### Calculated formation energy and effective hole mass of crystals that contain oxygen

CP2K calculations at the PBE level were carried out for 9 crystals that contain oxygen, and the resulting formation energy and effective hole mass are tabulated below.

```
crystal	formation energy (eV/atom)	hole mass (mₑ)
HfTiGe2O6 (P4/mmm)	-2.0901	1.596
MgZn2CdO4 (P3m1)	-1.5597	0.456
LaSc2BiO6 (R32)	-2.8284	3.022
MgPbO2 (P4/nmm)	-1.5135	0.761
HfGeO4 (Pnc2)	-2.5341	1.696
YScAl2O6 (P2_1/c)	-3.0709	1.540
LuYH6O6 (P-6)	-1.9385	1.050
Ba3Ti2PbO9 (Amm2)	-2.5918	1.478
BaZr2TiPb2O9 (P3m1)	-2.6717	1.664
```

Crystals with a higher formation energy tend to have a smaller effective hole mass. This tendency is not followed by HfGeO4 and YScAl2O6. Although HfGeO4 has the higher formation energy (−2.5341 eV/atom against −3.0709 eV/atom), its effective hole mass is larger (1.696 mₑ against 1.540 mₑ). The largest effective hole mass in the table is found for LaSc2BiO6 (3.022 mₑ), the smallest for MgZn2CdO4 (0.456 mₑ).